Here we turn to 11 niobium-doped crystals that contain sulfur, whose substitution energy, distance to the site's neighbours and change in volume per atom were calculated with PBE+D3(BJ). All calculations were made in VASP, and the table below sets out the results.

| crystal | crystal structure | defect | substitution energy (eV) | mean distance to neighbours (Å) | change in volume (%) |
|---|---|---|---|---|---|
| Hf2Te2SeS | P3m1 | Nb-doped, cell of 36 atoms | 1.276 | 2.819 | -1.2 |
| ZrHfTeS3 | P3m1 | Nb-doped, cell of 24 atoms | 2.262 | 2.509 | -2.2 |
| TaMoS4 | P-6m2 | Nb-doped, −1.2% biaxial strain in the (0001) plane, cell of 24 atoms | -0.417 | 2.437 | -0.2 |
| Hf4Te3Se3S2 | P3m1 | Nb-doped, cell of 36 atoms | 1.628 | 2.728 | -1.3 |
| MoSnS4 | P-6m2 | Nb-doped, cell of 24 atoms | -1.171 | 2.488 | 0.5 |
| ZrHfS4 | C2/m | Nb-doped, cell of 36 atoms | 2.219 | 2.480 | -1.6 |
| MoS2 | P6_3/mmc | Nb-doped, +1.5% biaxial strain in the (0001) plane, cell of 24 atoms | -0.600 | 2.435 | -1.0 |
| WS2 | P6_3/mmc | Nb-doped, cell of 24 atoms | -0.679 | 2.435 | 0.3 |
| WSeS | P-6m2 | Nb-doped, cell of 24 atoms | -0.992 | 2.451 | 0.4 |
| ZrPtS4 | P3m1 | Nb-doped, cell of 24 atoms | 1.783 | 2.483 | -2.3 |
| ZrSnSe3S | Cm | Nb-doped, cell of 36 atoms | 1.941 | 2.573 | -1.4 |

As a broad tendency, the crystals with the larger change in volume per atom are those with the lower substitution energy, but the tendency admits exceptions. The tendency does not hold for Nb-doped ZrHfS4 and Nb-doped ZrPtS4. Here the crystal with the larger change in volume per atom, Nb-doped ZrHfS4 (-1.6 % against -2.3 %), has the higher substitution energy: 2.219 eV against 1.783 eV. It is useful to split the table. The 4 crystals that contain zirconium average -1.9 % in change in volume per atom, while the others average -0.4 %. All defects considered here are neutral. Their energies refer to exchange of atoms with the pure elements.